The following table contains volume per atom and density for 9 crystals of three elements. The values were calculated with VASP at the PBE level. The mean atomic mass given in the table is derived from the formula, not from the calculations.

```
crystal   structure  volume per atom (Å³)  density (g/cm³)  mean atomic mass (u)
In4Te3S        Cmmm                 32.17            5.640                 109.3
AlIn3Sb4         Cm                 34.83            5.117                 107.3
CaY6Au        P-6m2                 30.16            5.303                  96.3
In2CdSe4       Aem2                 30.43            5.130                  94.0
Ga3SbAs2       Imm2                 25.74            5.170                  80.1
Si3Pb3N8        P-6                 14.18            6.840                  58.4
Nb2VC3         Immm                 10.72            7.045                  45.5
LuAl2N3        Immm                 10.41            7.205                  45.2
Cu5SnO6        P3m1                 12.68            5.811                  44.4
```

The highest density in the table is found for LuAl2N3 (7.205 g/cm³), the lowest for AlIn3Sb4 (5.117 g/cm³). Crystals with a larger volume per atom tend to have a lower density. An exception is formed by In4Te3S and Ga3SbAs2: the volume per atom of In4Te3S (32.17 Å³) is larger than that of Ga3SbAs2 (25.74 Å³), yet its density (5.640 g/cm³) is higher than that of Ga3SbAs2 (5.170 g/cm³). Although more room is taken up per atom in In4Te3S than in Ga3SbAs2, the density of In4Te3S is higher. The atoms of In4Te3S are heavier on average, with a mean atomic mass of 109.3 u compared with 80.1 u, and density is the mean atomic mass divided by the volume per atom. The mean density amounts to 5.296 g/cm³ among the 3 crystals that contain indium and to 6.229 g/cm³ among the rest.